**A comparison of density and elastic constant C33 among crystals that contain antimony**

The table below lists the density and elastic constant C33 of 15 crystals that contain antimony, calculated with PBEsol in VASP.

| crystal | density (g/cm³) | C33 (GPa) |
|---|---|---|
| Tl3SbO3 (R3m) | 9.05 | 50.56 |
| CuPdSb2 (P-3m1) | 8.75 | 176.22 |
| InBSb2 (P-4m2) | 6.03 | 107.02 |
| AlGaBiSb (P3m1) | 5.86 | 97.89 |
| YbMg2Sb2 (P-3m1) | 5.63 | 72.68 |
| GaIn2SbAs2 (I-4m2) | 5.58 | 76.93 |
| GaInSbAs (P3m1) | 5.57 | 112.63 |
| In3Sb2P (P3m1) | 5.45 | 90.56 |
| Ba4Sb2O (I4/mmm) | 5.38 | 65.08 |
| NaCdSb (P4/nmm) | 5.31 | 49.90 |
| Be2SiSnSb4 (I-4) | 5.22 | 89.56 |
| AlGa3Sb3As (R3m) | 5.14 | 112.65 |
| Al2GaSb2As (I-4m2) | 4.56 | 85.91 |
| Al2GaSb2As (P3m1) | 4.51 | 112.93 |
| CsSbF6 (R-3) | 4.19 | 26.91 |

CuPdSb2 has the highest elastic constant C33 in the set, at 176.22 GPa, while the lowest elastic constant C33 belongs to CsSbF6, at 26.91 GPa. Set against the density, the elastic constant C33 of these crystals shows no evident trend.